Results for point defects in crystals that contain sulfur: outward shift of the neighbours, maximum shift of a host atom and defect formation energy

The outward shift of the neighbours, maximum shift of a host atom and defect formation energy of 9 point defects in crystals that contain sulfur were computed with PBE. VASP was used for all runs, and the table shows the results.

```
crystal,crystal structure,defect,mean outward shift of neighbours (Å),max. shift of a host atom (Å),defect formation energy (eV)
NiH2SO5,C2/c,"S-on-Ni antisite, cell of 36 atoms",0.278,0.896,4.2
BaS,rock salt,"Ba vacancy, cell of 31 atoms",0.167,0.167,7.0
FeS2,Pnnm,"S-on-Fe antisite, +2% biaxial strain in the (001) plane, cell of 24 atoms",0.157,0.163,6.2
PtS2,–,"S-on-Pt antisite, sheet, cell of 36 atoms",0.055,0.065,3.3
Li2CuS2,P-4m2,"Li vacancy (site 1 of 2), −1.5% biaxial strain in the (001) plane, cell of 29 atoms",0.034,0.084,3.0
Al5CuS8,F-43m,"Al vacancy (6-fold site), cell of 27 atoms",0.030,0.138,4.9
ScCuS2,P3m1,"Cu vacancy, cell of 35 atoms",0.017,0.053,0.5
HfTiS4,Pc,"Ti-on-Hf antisite, cell of 24 atoms",-0.060,0.090,1.0
Cd6Se5S,P3m1,"Cd vacancy (site 5 of 6), cell of 35 atoms",-0.123,0.155,3.5
```

In general, a higher defect formation energy goes with a larger maximum shift of a host atom. The S-on-Fe antisite in FeS2 and the S-on-Ni antisite in NiH2SO5 go against this. The S-on-Fe antisite in FeS2 has a higher defect formation energy (6.2 eV against 4.2 eV), yet its maximum shift of a host atom is smaller (0.163 Å against 0.896 Å).

The defects are neutral. Their energies are for atoms exchanged with the pure elements.